**Effective electron mass and band gap of crystals of three elements**

This entry collects effective electron mass and band gap of 7 crystals of three elements. We calculated everything with r2SCAN, using Quantum ESPRESSO 7.5. All geometries had been relaxed with PBEsol before this step. Mean atomic mass is worked out from the formula, not computed in the runs.

```
crystal           structure  electron mass (mₑ)  band gap (eV)  mean atomic mass (u)
KMgF3      cubic perovskite               0.515          8.258                 24.08
CsHgF3     cubic perovskite               0.346          1.074                 78.10
Zr3Hf2O10            I4/mmm               0.841          3.889                 52.71
Y2Si2O7              P2_1/m               0.473          5.886                 31.45
Mg3PCl3               Pm-3m               0.360          3.054                 30.03
BaIF                 P4/nmm               0.468          4.553                 94.41
LiAlS2                 P3m1               0.279          2.162                 24.51
```

Of all crystals in the table, Zr3Hf2O10 has the largest effective electron mass (0.841 mₑ) and LiAlS2 the smallest effective electron mass (0.279 mₑ). Band gap and effective electron mass tend to go up together here: where the band gap is larger, the effective electron mass is mostly larger as well. Compare Y2Si2O7 with Zr3Hf2O10: band gap is 5.886 eV and 3.889 eV, effective electron mass is 0.473 mₑ and 0.841 mₑ. So Y2Si2O7 has the larger band gap but the smaller effective electron mass.